The table below lists the Young's modulus, transverse speed of sound and maximum zone-centre phonon frequency without LO shift of 14 crystals that contain phosphorus, as calculated with PET-OMAD-S in UPET.

\begin{tabular}{lrrrr}
\hline
crystal & structure & Young's modulus (GPa) & transverse speed of sound (km/s) & max. phonon at Γ, no LO shift (cm⁻¹) \\
\hline
GaBP2 & R3m & 162.7 & 4.1 & 708 \\
BaPd2P2 & I4/mmm & 116.2 & 2.4 & 288 \\
InBP2 & P3m1 & 115.7 & 3.2 & 692 \\
Al3Ga2BP6 & P3m1 & 113.6 & 3.8 & 680 \\
InBP2 & R3m & 113.3 & 3.2 & 700 \\
SrAl2P2 & P6\_3/mmc & 109.7 & 3.9 & 413 \\
Al7SbAs5P & R3m & 88.1 & 3.1 & 432 \\
AlIn2P3 & I-4m2 & 87.4 & 2.9 & 404 \\
In3AsP2 & I-4m2 & 75.4 & 2.4 & 314 \\
In5As2P3 & Cm & 74.5 & 2.4 & 322 \\
Si5Ge7P16 & P1 & 71.5 & 2.9 & 502 \\
ZnInPTe & R3m & 67.4 & 2.2 & 316 \\
Mg2PI & R-3m & 64.1 & 2.6 & 303 \\
K3P & P6\_3/mmc & 16.9 & 1.9 & 167 \\
\hline
\end{tabular}

At the upper end of the range, GaBP2 reaches a maximum zone-centre phonon frequency without LO shift of 708 cm⁻¹. At the lower end stands K3P, with 167 cm⁻¹. The table shows a tendency for maximum zone-centre phonon frequency without LO shift and transverse speed of sound to increase together, though not without exceptions. One departure from the trend concerns InBP2 (P3m1) and SrAl2P2. With a maximum zone-centre phonon frequency without LO shift of 692 cm⁻¹, InBP2 (P3m1) lies above SrAl2P2 at 413 cm⁻¹, but its transverse speed of sound, 3.2 km/s, is lower than that of SrAl2P2, 3.9 km/s. Another exception concerns In5As2P3 and Mg2PI. With a maximum zone-centre phonon frequency without LO shift of 322 cm⁻¹, In5As2P3 exceeds Mg2PI (303 cm⁻¹) in this respect, but its transverse speed of sound (2.4 km/s) is lower than that of Mg2PI (2.6 km/s). For GaBP2 and InBP2 (R3m), the maximum zone-centre phonon frequencies without LO shift agree closely, at 708 cm⁻¹ and 700 cm⁻¹, whereas the transverse speeds of sound, 4.1 km/s and 3.2 km/s, are clearly distinct.